# Data set of effective electron mass, effective hole mass and volume per atom for crystals that contain silver

For 9 crystals that contain silver, the table reports the effective electron mass, effective hole mass and volume per atom. These are calculated values: the unnamed code was used with PBEsol throughout.

```
crystal,structure,electron mass (mₑ),hole mass (mₑ),volume per atom (Å³)
LiAl2AgTe4,I-4,0.17,0.375,29.576
Ag2SiSe3,Cmc2_1,0.09,0.609,23.912
LiGa2AgSe4,I-4,0.14,0.369,23.623
CdAg2SiS4,I-42m,0.17,0.877,21.549
CdCuAgSiS4,I-4,0.17,0.443,20.002
NaLiAg2Cl4,Pmm2,0.36,1.212,19.863
KNa2AgO2,I4mm,0.71,1.980,18.174
BaAg2O2,I4_1/amd,0.98,0.561,18.004
VAg3O4,C2/c,1.27,1.097,14.013
```

The effective electron mass and the volume per atom tend to run in opposite directions here: a larger effective electron mass usually comes with a smaller volume per atom. LiAl2AgTe4 and LiGa2AgSe4 go against this tendency. The effective electron mass of LiAl2AgTe4 (0.17 mₑ) is larger than that of LiGa2AgSe4 (0.14 mₑ), yet its volume per atom (29.576 Å³) is larger than the volume per atom of LiGa2AgSe4 (23.623 Å³). The volume per atom ranges from 14.013 Å³ for VAg3O4 to 29.576 Å³ for LiAl2AgTe4. If the table is split into the 3 crystals that contain oxygen and the rest, the mean volume per atom is 16.730 Å³ for the first group and 23.087 Å³ for the second.